Calculated with rev-vdW-DF2 in VASP 6.6.1, the density and mean nearest-neighbour distance of 14 crystals of space group Pm are summarized in the following table. The mean atomic mass is not a calculated quantity but follows directly from the chemical formula. Whether each of these crystals can actually be made is not established by such calculations. Some are known only on paper.

| crystal | density (g/cm³) | mean nearest-neighbour distance (Å) | mean atomic mass (u) |
|---|---|---|---|
| Si3C | 2.66 | 1.969 | 24.07 |
| BaPb3O4 | 8.75 | 2.295 | 102.87 |
| Si3Ge | 3.09 | 2.370 | 39.22 |
| Si3Sn | 3.55 | 2.408 | 50.74 |
| ReWSe2S2 | 8.51 | 2.446 | 98.69 |
| WMoSe2S2 | 7.25 | 2.456 | 83.64 |
| TaNbS4 | 5.78 | 2.469 | 67.02 |
| Ge5Sn3Se5S3 | 5.23 | 2.583 | 75.64 |
| Ge3PbSe4 | 6.17 | 2.621 | 92.62 |
| ZrPbSeS2 | 5.71 | 2.634 | 88.30 |
| W4Te7Se | 9.49 | 2.690 | 142.29 |
| Ge2Sn2TeSe3 | 5.85 | 2.710 | 93.40 |
| WMo3Te7Se | 7.97 | 2.724 | 120.32 |
| In3Ge2BiTe8 | 6.66 | 2.942 | 122.82 |

Among the crystals listed, the highest density is found for W4Te7Se, at 9.49 g/cm³, while Si3C has the lowest, at 2.66 g/cm³. Crystals with a higher density tend to have a higher mean atomic mass as well.

For ReWSe2S2 and In3Ge2BiTe8, the trend does not hold: the density is 8.51 g/cm³ for ReWSe2S2 and 6.66 g/cm³ for In3Ge2BiTe8, whereas the mean atomic mass is 98.69 u and 122.82 u, respectively, so the mean atomic mass of ReWSe2S2 is lower. In3Ge2BiTe8 is less dense than ReWSe2S2 even though its atoms are heavier on average. The reason is the volume per atom, 30.6 Å³ for In3Ge2BiTe8 against 19.3 Å³ for ReWSe2S2, which enters the density as the divisor of the mean atomic mass. Of the crystals in the table, 3 contain silicon. Their mean density is 3.10 g/cm³, whereas that of the others is 7.03 g/cm³.